So we have 19 films with (010) faces. For each, the table shows the density of states near the Fermi level and work function, calculated with PBE. The code was GPAW. Structures first, then these numbers. The structures were relaxed with PBEsol.

\begin{tabular}{lrrrr}
\hline
crystal & crystal structure & film & DOS within 0.2 eV of the Fermi level (states/eV per atom) & work function (eV) \\
\hline
Hf2SiSn(010) & P2\_1/m & 7.8 Å & 0.531 & 3.84 \\
W3Mo(010) & Cmmm & 8.9 Å & 0.705 & 4.75 \\
Li3ZnGa2(010) & – & 9 Å, Zn at the surface & 0.425 & 4.17 \\
W6C5(010) & C2/m & 13.7 Å & 0.448 & 4.63 \\
CuPtSn2(010) & Pnnm & 7.0 Å & 0.494 & 4.10 \\
Nb2WMo(010) & Cmmm & 9.1 Å & 0.917 & 4.53 \\
HfWO4(010) & Pmmm & 10.3 Å & 0.346 & 5.59 \\
TiNbMo2(010) & Imm2 & 4.4 Å & 1.289 & 4.33 \\
HfTaNbC3(010) & Imm2 & 9.0 Å & 0.227 & 3.40 \\
VW2Si6(010) & C2/m & 6.7 Å & 0.869 & 4.25 \\
TiNbSi4(010) & Amm2 & 3.5 Å & 0.953 & 4.62 \\
TiSi(010) & Cmmm & 4.1 Å & 0.511 & 3.62 \\
HfTiSi2(010) & – & 8 Å, Hf at the surface & 0.648 & 3.53 \\
PdSi(010) & Pnma & 6.9 Å & 0.373 & 4.62 \\
TaWSi4(010) & Cmmm & 15.9 Å & 0.333 & 4.22 \\
CuAg2Sn(010) & P2\_1/m & 9.1 Å & 0.265 & 4.50 \\
TiW(010) & Cmmm & 11.3 Å & 1.378 & 4.64 \\
Pd3P(010) & – & 7 Å, Pd at the surface & 0.373 & 4.69 \\
Zr2GaBi(010) & Amm2 & 3.9 Å & 1.295 & 3.97 \\
\hline
\end{tabular}

The work function doesn't tell you much about the density of states near the Fermi level here. They aren't related in any clear way. Average the density of states near the Fermi level over the 5 crystals that contain titanium. You get 0.956 states/eV per atom. Over the rest, 0.543 states/eV per atom. For the density of states near the Fermi level, the two ends are TiW(010) at 1.378 states/eV per atom and HfTaNbC3(010) at 0.227 states/eV per atom. Here's a pair worth a look. Work function: 4.62 eV for PdSi(010), 4.64 eV for TiW(010). Close. Density of states near the Fermi level: 0.373 states/eV per atom and 1.378 states/eV per atom. Not close.